Data set: lattice parameter a, formation energy and net spin moment per atom of crystals of space group R-3m that contain palladium

What follows is a table of lattice parameter a, formation energy and net spin moment per atom for 10 crystals of space group R-3m that contain palladium, computed with VASP at the PBE+U level. The mean atomic mass in the table is not a result of the calculations but follows directly from the chemical formula.

| crystal | mean atomic mass (u) | a (Å) | formation energy (eV/atom) | net moment per atom (μB) |
|---|---|---|---|---|
| GdTl2Pd9 | 127 | 5.39 | -0.296 | 0.58 |
| Eu3Pd6PtB2 | 109 | 5.61 | -0.634 | 1.76 |
| Eu3Pd7C2 | 102 | 5.67 | -0.253 | 1.77 |
| EuMg2Pd9 | 97 | 5.34 | -0.405 | 0.58 |
| Rb2MnPd3O6 | 53 | 6.09 | -1.386 | 0.00 |
| K2CrPd3O6 | 45 | 6.05 | -1.495 | 0.17 |
| Mn3Pd2O8 | 39 | 5.89 | -1.278 | 0.00 |
| Co5PdO8 | 38 | 5.94 | -1.241 | 0.07 |
| K2Fe3PdO6 | 37 | 6.13 | -1.442 | 0.33 |
| Na2Fe3PdO6 | 35 | 6.04 | -1.429 | 0.33 |

Of all entries, K2Fe3PdO6 has the largest lattice parameter a, at 6.13 Å, while EuMg2Pd9 has the smallest lattice parameter a, at 5.34 Å. The formation energies and lattice parameters a in the table broadly move in opposite directions, so that a crystal with a higher formation energy usually has a smaller lattice parameter a. An example that runs the other way is Eu3Pd7C2, whose formation energy of -0.253 eV/atom is higher than the -0.405 eV/atom of EuMg2Pd9, while its lattice parameter a, 5.67 Å, is larger than the 5.34 Å found for EuMg2Pd9. Taken together, the 6 crystals in the table that contain oxygen reach a mean lattice parameter a of 6.02 Å, while the others average 5.50 Å.